For 12 crystals that contain tin we calculated the minimum direct gaps with HSE06, using the unnamed code, and collected the results in the table below. The structures used here are not relaxed with the same method. They were relaxed earlier with r2SCAN. The mean atomic mass in the table is not a result of the calculations. It follows directly from the formula.

\begin{tabular}{lrrr}
\hline
crystal & structure & minimum direct gap (eV) & mean atomic mass (u) \\
\hline
Na2BeSnS4 & I-4 & 3.4 & 37.74 \\
NaGaSnS4 & I-4 & 3.5 & 48.52 \\
MgCu2SnS4 & I-4 & 1.5 & 49.79 \\
SnO2 & rutile & 2.8 & 50.24 \\
Ba2TiSnO6 & P4/mmm & 4.4 & 53.72 \\
Ba2CaSn3O9 & P-3m1 & 3.1 & 54.32 \\
Si7Sn3 & R3m & 0.7 & 55.27 \\
ZrSnS4 & I-4 & 2.6 & 56.36 \\
SnC & R3m & 1.6 & 65.36 \\
ZnAu2SnS4 & I-42m & 0.3 & 88.28 \\
CdAg2SnTe4 & I-42m & 0.6 & 119.66 \\
CePdSn & half-Heusler & 0.8 & 121.75 \\
\hline
\end{tabular}

Ba2TiSnO6 has the largest minimum direct gap in the table, at 4.4 eV. The smallest minimum direct gap belongs to ZnAu2SnS4, at 0.3 eV. As a rule, the mean atomic mass is lower where the minimum direct gap is larger. This is a tendency, not a strict law.

Compare Ba2CaSn3O9 with MgCu2SnS4. Although Ba2CaSn3O9 has the larger minimum direct gap (3.1 eV, against 1.5 eV), its mean atomic mass of 54.32 u is higher than the 49.79 u of MgCu2SnS4. The 3 crystals that contain oxygen have a mean minimum direct gap of 3.4 eV. The others have a mean of 1.7 eV.